For this sheet I ran SCAN calculations in VASP 6.6.1 on 12 crystals that contain titanium. The table gives the resulting density of states near the Fermi level and net spin moment per atom. Before these calculations, I relaxed the crystal structures with PBEsol.

```
crystal              DOS within 0.2 eV of the Fermi level (states/eV per atom)  net moment per atom (μB)
Sr2TiRuO6 (I4/m)                                                          0.58                     0.000
Ti3VO6 (Pm)                                                               0.29                     0.037
TiNbCu3 (I4mm)                                                            0.44                     0.050
TiTaO4 (Cmmm)                                                             0.43                     0.133
Ti3Co3SiGe2 (P-62m)                                                       0.61                     0.154
TiNbO4 (P4/mmm)                                                           0.58                     0.167
TiNbO4 (P-4m2)                                                            0.59                     0.167
TiPt2 (Cmmm)                                                              0.58                     0.188
Ti2MnCoO6 (R3)                                                            0.34                     0.200
HfTiCrN3 (P3m1)                                                           0.31                     0.329
TiOF (R-3m)                                                               0.63                     0.333
TiCrCN (R3m)                                                              0.35                     0.613
```

No clear tendency links the density of states near the Fermi level to the net spin moment per atom among these crystals. The net spin moment per atom is nearly the same for HfTiCrN3 and TiOF (0.329 μB and 0.333 μB), yet their densities of states near the Fermi level differ clearly: 0.31 states/eV per atom and 0.63 states/eV per atom. The density of states near the Fermi level is highest for TiOF, with 0.63 states/eV per atom, and lowest for Ti3VO6, with 0.29 states/eV per atom.